This table gives the elastic constant C44 and Debye temperature of 14 crystals of space group R3m. All values were calculated with PET-OMat-S using UPET 0.3.1.

| crystal | C44 (GPa) | elastic Debye temperature (K) |
|---|---|---|
| Mg2AsI | 3.8 | 163.91 |
| CdNiTeSe | 7.8 | 131.11 |
| CdSiTeC | 9.1 | 212.22 |
| Ga3In4Sb7 | 17.6 | 197.35 |
| In4Sb2AsP | 18.0 | 205.09 |
| Zn2TeS | 18.7 | 247.50 |
| GeSnSeS | 27.4 | 229.78 |
| HfNbSiC | 31.4 | 312.25 |
| GeS | 34.7 | 281.65 |
| Ta3Mn3Al2 | 61.4 | 308.67 |
| AlCoNi2 | 73.5 | 475.02 |
| B5Sb3As2 | 82.3 | 507.51 |
| TiMoCN | 136.1 | 682.21 |
| HfVCN | 145.8 | 575.47 |

Crystals with a higher Debye temperature tend to have a higher elastic constant C44 as well, although the trend is not without exceptions. The tendency does not hold for Mg2AsI and CdNiTeSe. The Debye temperature of Mg2AsI is higher (163.91 K, against 131.11 K for CdNiTeSe). Its elastic constant C44 is lower (3.8 GPa, against 7.8 GPa). TiMoCN has the highest Debye temperature in the table, at 682.21 K, while the lowest Debye temperature, 131.11 K, belongs to CdNiTeSe. Separating the 4 crystals that contain carbon from the rest gives mean Debye temperatures of 445.54 K and 274.76 K, respectively.